Distance to the site's neighbours, density of states near the Fermi level and substitution energy for a set of point defects in crystals that contain molybdenum

The data set covers 14 point defects in crystals that contain molybdenum. For each of them the table gives the distance to the site's neighbours, density of states near the Fermi level and substitution energy, calculated with r2SCAN+D3(BJ) in VASP 6.6.1.

```
crystal    crystal structure                      defect  mean distance to neighbours (Å)  DOS within 0.4 eV of the Fermi level (states/eV per atom)  substitution energy (eV)
TiMoSeS3                P3m1  Bi-doped, cell of 24 atoms                           2.7252                                                       0.26                      5.46
NbMoSe4                P-6m2  In-doped, cell of 24 atoms                           2.6978                                                       0.65                      3.80
TiMoS4                   R3m  As-doped, cell of 24 atoms                           2.5571                                                       0.25                      2.44
NbMoSe3S                P3m1  As-doped, cell of 24 atoms                           2.5387                                                       0.34                      2.18
NbWMo2Se8              P-6m2  As-doped, cell of 36 atoms                           2.5299                                                       0.32                      1.57
NbMo3Se8               P-6m2   P-doped, cell of 36 atoms                           2.3983                                                       0.31                      1.39
VMoTe3Se                P3m1  Sb-doped, cell of 24 atoms                           2.7388                                                       0.46                      1.26
ReW2MoSe8               Pmm2  Cl-doped, cell of 24 atoms                           2.5027                                                       0.36                      0.94
TiPdMoS6                  Cm  Sb-doped, cell of 27 atoms                           2.7789                                                       0.26                      0.86
TaMoS4                  Pmmn  Se-doped, cell of 24 atoms                           2.5651                                                       0.38                      0.52
NbW2MoSe8               Pmm2  Cl-doped, cell of 24 atoms                           2.4892                                                       0.29                      0.42
TaReMo2S8               Pmm2  Cl-doped, cell of 24 atoms                           2.4968                                                       0.31                     −0.38
TaMoSe2S2              P-6m2  Cl-doped, cell of 24 atoms                           2.5805                                                       0.28                     −0.69
NbMoSe2S2              P-6m2  Cl-doped, cell of 24 atoms                           2.5740                                                       0.30                     −0.82
```

I could not find a clear link between the distance to the site's neighbours and the substitution energy in these data. The 3 crystals that contain titanium have a mean substitution energy of 2.92 eV, the others one of 0.93 eV. For Bi-doped TiMoSeS3 I get a distance to the site's neighbours of 2.7252 Å and for Sb-doped VMoTe3Se one of 2.7388 Å, nearly the same. The substitution energy, however, is 5.46 eV for Bi-doped TiMoSeS3 and 1.26 eV for Sb-doped VMoTe3Se. Defect energies in this data set refer to neutral defects, with atoms exchanged with the pure elements.